**Table of maximum gap near the Fermi level and maximum atomic spin moment for point defects in crystals that contain vanadium**

This data set lists the maximum gap near the Fermi level and maximum atomic spin moment of 8 point defects in crystals that contain vanadium, all calculated with r2SCAN in VASP 6.6.1. Structural relaxation was done in a separate, earlier step with PBE, and the values here were computed on the resulting structures.

| crystal | crystal structure | defect | max. gap near the Fermi level (eV) | max. spin moment of an atom (μB) |
|---|---|---|---|---|
| Sr2VGaO6 | Fm-3m | Ga-on-V antisite, cell of 40 atoms | 1.7 | 0.0 |
| CaV2O6 | C2/m | 16.7% Mo | 2.8 | 0.4 |
| Hf2VAlO8 | I-4 | Hf vacancy (site 1 of 2), cell of 23 atoms | 1.3 | 0.7 |
| Hf2TiVO8 | Pm | V-on-Hf antisite (site 2 of 2), cell of 24 atoms | 2.0 | 1.0 |
| NbVO5 | Cm | V interstitial, cell of 29 atoms | 1.4 | 1.3 |
| MgV2O6 | C2/m | O vacancy (3-fold site), cell of 26 atoms | 2.3 | 1.4 |
| Li5VP2O9 | I4/mcm | Li interstitial, cell of 35 atoms | 2.8 | 2.3 |
| RbVCl3 | P6_3/mmc | 16.7% S | 0.3 | 2.3 |

There is no evident connection between the maximum gap near the Fermi level and the maximum atomic spin moment of the crystals listed here.